# Computed substitution energy and maximum gap near the Fermi level for point defects in crystals that contain selenium

All entries in the table come from PBE+D3(BJ) calculations in SIESTA and give the substitution energy and maximum gap near the Fermi level of 9 point defects in crystals that contain selenium.

| crystal | crystal structure | defect | substitution energy (eV) | max. gap near the Fermi level (eV) |
|---|---|---|---|---|
| Al2SeS | P-6m2 | P-doped, cell of 32 atoms | 2.19 | 0.887 |
| Ga4Se3S | P3m1 | As-doped, cell of 32 atoms | 1.81 | 0.635 |
| Bi2Sb2Se3S3 | R3m | As-doped, cell of 30 atoms | 1.36 | 0.499 |
| In4TeSe2S | P3m1 | Zn-doped, cell of 32 atoms | 0.86 | 0.221 |
| Ga2TeSe | R3m | As-doped, −1% biaxial strain in the (0001) plane, cell of 28 atoms | 0.68 | 0.369 |
| Se | P3_121 | I-doped, cell of 27 atoms | 0.44 | 0.212 |
| InSe | R3m | S-doped, cell of 28 atoms | -0.18 | 0.347 |
| GaInSe2 | P-6m2 | Al-doped, cell of 32 atoms | -0.23 | 0.533 |
| Sb2SeSI2 | Pmn2_1 | Mg-doped, cell of 24 atoms | -0.91 | 1.437 |

The substitution energy is highest for P-doped Al2SeS, at 2.19 eV, and lowest for Mg-doped Sb2SeSI2, at -0.91 eV. Knowing the substitution energy of a crystal here says little about its maximum gap near the Fermi level.